The table below lists the elastic constant C12 and Poisson's ratio of 11 crystals that contain hafnium, calculated with PET-OMat-S in UPET 0.3.1.

| crystal | structure | C12 (GPa) | Poisson's ratio |
|---|---|---|---|
| HfTiNbN3 | P3m1 | 158.21 | 0.29 |
| HfTiB2 | P4/mmm | 211.10 | 0.37 |
| HfMoSiC | R3m | 126.92 | 0.39 |
| HfTiSi | P-62m | 85.12 | 0.27 |
| Hf5GeN8 | I-4 | 131.20 | 0.37 |
| HfTaSiC | R3m | 122.31 | 0.39 |
| BaHfMn2O6 | R3 | 89.89 | 0.29 |
| HfNbN2 | P-6 | 176.68 | 0.26 |
| HfVF6 | Fm-3m | 9.84 | 0.31 |
| HfMoN2 | P-3m1 | 114.41 | 0.26 |
| Hf2Nb3N5 | R-3m | 174.33 | 0.34 |

No clear tendency links the elastic constant C12 to the Poisson's ratio in this table. With 176.68 GPa and 174.33 GPa, HfNbN2 and Hf2Nb3N5 are nearly equal in elastic constant C12, yet the Poisson's ratio is 0.26 for HfNbN2 and 0.34 for Hf2Nb3N5.